# Table of volume per atom, density and formation energy for crystals of space group Amm2

We calculate the volume per atom, density and formation energy of 13 crystals of space group Amm2 with PBEsol, using VASP 6.6.1, and collect the results in the table below. Note the difference in origin: the calculations give the other values, while the formula gives the mean atomic mass.

<table>
<tr><th>crystal</th><th>volume per atom (Å³)</th><th>density (g/cm³)</th><th>formation energy (eV/atom)</th><th>mean atomic mass (u)</th></tr>
<tr><td>AgAu2Pd2Pt</td><td>15.734</td><td>16.00</td><td>-0.0268</td><td>151.6</td></tr>
<tr><td>CdPb3Te3Se</td><td>31.479</td><td>7.88</td><td>-0.3625</td><td>149.5</td></tr>
<tr><td>CuAg4AuSn2</td><td>17.600</td><td>10.96</td><td>-0.0264</td><td>116.2</td></tr>
<tr><td>TaReMoP3</td><td>14.468</td><td>10.64</td><td>-0.6504</td><td>92.7</td></tr>
<tr><td>La2Zn6GeSn2</td><td>20.370</td><td>7.26</td><td>-0.4042</td><td>89.1</td></tr>
<tr><td>ZnCd3Se3S</td><td>25.810</td><td>5.40</td><td>-0.5720</td><td>83.9</td></tr>
<tr><td>Zn3GaNi3Bi</td><td>14.477</td><td>9.33</td><td>0.0194</td><td>81.4</td></tr>
<tr><td>MgZnCd2Se4</td><td>26.150</td><td>5.00</td><td>-0.7375</td><td>78.8</td></tr>
<tr><td>BaNa3Sr2P3</td><td>25.758</td><td>3.40</td><td>-0.7999</td><td>52.7</td></tr>
<tr><td>HfTi2NbSi8</td><td>14.579</td><td>5.62</td><td>-0.6245</td><td>49.3</td></tr>
<tr><td>Al4As3P</td><td>22.277</td><td>3.39</td><td>-0.4647</td><td>45.5</td></tr>
<tr><td>TiNbAl4</td><td>15.700</td><td>4.38</td><td>-0.3980</td><td>41.5</td></tr>
<tr><td>YAlGaN3</td><td>11.498</td><td>5.48</td><td>-0.8474</td><td>37.9</td></tr>
</table>

You can see a tendency for the density to be higher where the mean atomic mass is higher. BaNa3Sr2P3 does not fit this tendency: its mean atomic mass is higher than that of YAlGaN3 (52.7 u against 37.9 u), yet its density is lower, 3.40 g/cm³ against 5.48 g/cm³. Although the atoms of BaNa3Sr2P3 are heavier, it is the less dense of the two, because they take up more room: 25.758 Å³ per atom against 11.498 Å³ for YAlGaN3.